### On the volume per atom and density of crystals that contain titanium

Calculations with CHGNet 0.3.0 in the chgnet package gave the volume per atom and density of 11 crystals that contain titanium, which are collected in the table below. The mean atomic mass did not come from the calculations. It was obtained directly from the formula of each crystal.

```
crystal     structure  volume per atom (Å³)  mean atomic mass (u)  density (g/cm³)
HfTiO4             Pc                 11.08                 48.39             7.25
HfTiSi2Ge2       F222                 16.50                 71.30             7.17
TiV4Mo          F-43m                 14.43                 57.93             6.66
Hf2TiMoO8          P2                 13.39                 52.40             6.50
TiPbSO2          Amm2                 16.84                 63.83             6.30
Sr3HfTiO7        I4mm                 14.19                 50.10             5.86
BaSrTi2O6      P4/mmm                 12.70                 41.67             5.45
Zr3TiO8         I-42m                 11.46                 37.46             5.43
Sr2TiNbO6      P4/mmm                 13.02                 41.20             5.26
Ti3SiC2      P6_3/mmc                 12.03                 32.62             4.50
Li3Ti8O16       P-4m2                 11.24                 24.43             3.61
```

The largest volume per atom in the table was that of TiPbSO2 (16.84 Å³), and the smallest was that of HfTiO4 (11.08 Å³). On the whole, where the mean atomic mass was higher, the volume per atom was larger too. This tendency did not hold for HfTiO4 and Ti3SiC2. Although HfTiO4 had the higher mean atomic mass (48.39 u against 32.62 u), its volume per atom of 11.08 Å³ was smaller than the 12.03 Å³ of Ti3SiC2.